Point defects in crystals that contain zinc: change in volume per atom and distance to the site's neighbours

Here are change in volume per atom and distance to the site's neighbours of 6 point defects in crystals that contain zinc. Every number comes from a MACE-MPA-0+D3(BJ) calculation in MACE 0.3.16.

\begin{tabular}{lrrrr}
\hline
crystal & crystal structure & defect & change in volume (\%) & mean distance to neighbours (Å) \\
\hline
ZnO & zinc blende & Al-doped, cell of 32 atoms & -0.82 & 1.7979 \\
MgZn5O6 & Cm & 8.33\% N & -0.23 & 1.9252 \\
CaZn2P2 & C2/m & 8.33\% Si, +1.5\% biaxial strain in the (11-20) plane & 0.33 & 2.4459 \\
MgZn3O4 & Pm & 25\% N & 0.56 & 1.9905 \\
Mg2Zn3O5 & R3m & 16.7\% Ga & 0.97 & 2.0152 \\
ZnSiP2 & I-42d & 10\% Sn & 1.73 & 2.4901 \\
\hline
\end{tabular}

Change in volume per atom tends to follow distance to the site's neighbours: the entries with a larger distance to the site's neighbours mostly show a larger change in volume per atom. CaZn2P2 with 8.33% Si and MgZn3O4 with 25% N do not fit the tendency. The distance to the site's neighbours of CaZn2P2 with 8.33% Si is larger (2.4459 Å against 1.9905 Å), while its change in volume per atom is smaller (0.33 % against 0.56 %). Mean distance to the site's neighbours: 1.9770 Å for the 3 crystals that contain magnesium, 2.2446 Å for the remaining ones.